**The elastic constant C13, elastic constant C12 and minimum optical phonon frequency of crystals that contain silicon**

We consider here 12 crystals that contain silicon, whose elastic constant C13, elastic constant C12 and minimum optical phonon frequency were computed with PET-OMat-S in UPET and are listed in the table that follows.

<table>
<tr><th>crystal</th><th>C13 (GPa)</th><th>C12 (GPa)</th><th>min. optical phonon at Γ (cm⁻¹)</th></tr>
<tr><td>Ti2SiGe (P-6m2)</td><td>106.18</td><td>77.55</td><td>178.12</td></tr>
<tr><td>TaVSiC (R3m)</td><td>158.39</td><td>128.44</td><td>137.52</td></tr>
<tr><td>Pd4SiGe (P4/mmm)</td><td>120.53</td><td>128.13</td><td>102.44</td></tr>
<tr><td>CoRuSi2Ge2 (R-3m)</td><td>127.26</td><td>113.47</td><td>98.22</td></tr>
<tr><td>CoNiPtSi6 (I4mm)</td><td>125.66</td><td>91.24</td><td>89.19</td></tr>
<tr><td>Nb3Co3Si2Ge (P-6)</td><td>159.38</td><td>122.37</td><td>84.87</td></tr>
<tr><td>CoPt2Si6 (I4/mmm)</td><td>136.88</td><td>92.19</td><td>65.52</td></tr>
<tr><td>CoNiRu2Si8 (R3m)</td><td>129.90</td><td>129.11</td><td>64.19</td></tr>
<tr><td>Si3Pb3N8 (R3)</td><td>100.13</td><td>79.98</td><td>61.03</td></tr>
<tr><td>Na6SiS (P-6m2)</td><td>7.23</td><td>25.13</td><td>60.68</td></tr>
<tr><td>Si6SnPb (R3m)</td><td>34.38</td><td>40.86</td><td>58.88</td></tr>
<tr><td>Ir2SiGe (P4/mmm)</td><td>58.74</td><td>103.44</td><td>-41.92</td></tr>
</table>

No crystal in the table exceeds Nb3Co3Si2Ge in elastic constant C13 (159.38 GPa), and none falls below Na6SiS (7.23 GPa). On the whole, crystals with a higher elastic constant C13 also have a higher elastic constant C12, though the tendency is not without exceptions.

Compare CoPt2Si6 with Pd4SiGe: the elastic constant C13 is higher for CoPt2Si6 (136.88 GPa, against 120.53 GPa), whereas the elastic constant C12 is lower (92.19 GPa, against 128.13 GPa). The 5 crystals that contain cobalt have a mean elastic constant C13 of 135.82 GPa, the remainder one of 83.65 GPa.

Negative entries in the table of phonon frequencies are to be read as imaginary frequencies. Their presence shows that the structure, as given, is not stable.